# Calculated ionisation energy, band gap and electron affinity for films that contain bismuth

All 10 films that contain bismuth in the table were run with PBEsol in VASP, and the columns give ionisation energy, band gap and electron affinity. All calculations start from structures already relaxed with PBE.

| crystal | crystal structure | film | ionisation energy (eV) | band gap (eV) | electron affinity (eV) |
|---|---|---|---|---|---|
| LaAl2BiO6(100) | I-42m | 10.7 Å | 6.2 | 2.522 | 3.64 |
| BiVO4(110) | I4_1/amd | 10.5 Å | 7.7 | 2.477 | 5.21 |
| NaBiO2(001) | C2/c | 4.8 Å | 4.8 | 2.329 | 2.49 |
| GaBiO3(001) | C2/m | 20.7 Å | 5.1 | 1.775 | 3.32 |
| Bi2TeO2(101) | I4/mmm | 7.7 Å | 4.2 | 0.889 | 3.34 |
| Li2NbBiO6(11-20) | R-3 | 10.5 Å | 7.1 | 0.777 | 6.37 |
| AgBiS(010) | Pnma | 6.6 Å | 4.9 | 0.489 | 4.38 |
| Ga2BiSb(110) | I-42d | 8.9 Å | 4.3 | 0.264 | 4.06 |
| Li3YBi2(10-10) | P-3m1 | 8.1 Å | 3.6 | 0.214 | 3.38 |
| InBi(110) | zinc blende | 9.7 Å | 4.2 | 0.164 | 4.02 |

For InBi(110) the band gap is 0.164 eV, the smallest in the set, whereas LaAl2BiO6(100) reaches 2.522 eV, the largest. Mostly, the crystals with a higher ionisation energy also show a larger band gap. Not every crystal follows the trend. For Li2NbBiO6(11-20) the ionisation energy is 7.1 eV, higher than the 4.8 eV of NaBiO2(001), and still its band gap (0.777 eV) is smaller than that of NaBiO2(001) (2.329 eV).